Table of volume per atom, band gap and density for crystals of space group Amm2 that contain lead

optB88-vdW calculations in SIESTA gave the volume per atom, band gap and density listed here for 6 crystals of space group Amm2 that contain lead. Mean atomic masses were taken from the formulas and were not a result of the calculations.

```
crystal	volume per atom (Å³)	mean atomic mass (u)	band gap (eV)	density (g/cm³)
ZrTiPb2S6	24.84	74.6	0.7	4.985
HfTiPb2S6	24.42	83.3	0.7	5.665
BaSn2PbO6	14.70	67.8	0.2	7.660
CaGeSnPb5O2	25.33	129.9	0.0	8.520
SnPbO3	14.51	74.8	0.5	8.557
Zr3Cu2Au2Pb2	19.96	134.3	0.0	11.178
```

On the whole, a higher density went with a smaller band gap in this table. The comparison of SnPbO3 with BaSn2PbO6 ran the other way. With 8.557 g/cm³ against 7.660 g/cm³, SnPbO3 had the higher density, yet its band gap of 0.5 eV was larger than the 0.2 eV of BaSn2PbO6. Although CaGeSnPb5O2 and SnPbO3 were close in density (8.520 g/cm³, 8.557 g/cm³), their band gap was not: 0.0 eV for CaGeSnPb5O2, 0.5 eV for SnPbO3.